The table below lists volume per atom and density for 17 crystals of space group Pnma. All values are calculated, using MACE-MPA-0 in MACE 0.3.16.

```
crystal,volume per atom (Å³),density (g/cm³)
CrB,8.37,6.234
GaHO2,8.53,5.002
CaSiO3,9.37,4.115
Mo3C2,11.14,9.295
MgSnO3,11.36,5.584
CdCO3,12.40,4.618
CdF2,12.76,6.524
CaF2,12.96,3.336
TiCoSi,13.12,5.692
RhSi,14.01,7.765
CaSeO3,15.05,3.687
LaYO3,15.52,5.904
BaSeO4,16.68,4.651
ZrTaSi,17.86,9.306
CaHfS3,21.65,4.828
Rb2Te,47.14,3.505
CsBaI3,52.45,4.122
```

The volume per atom ranges from 8.37 Å³ for CrB to 52.45 Å³ for CsBaI3. I see no clear link between volume per atom and density in this table. Density is the mean atomic mass divided by the volume per atom. With mass in u and volume in Å³, multiply by 1.6605 to get g/cm³.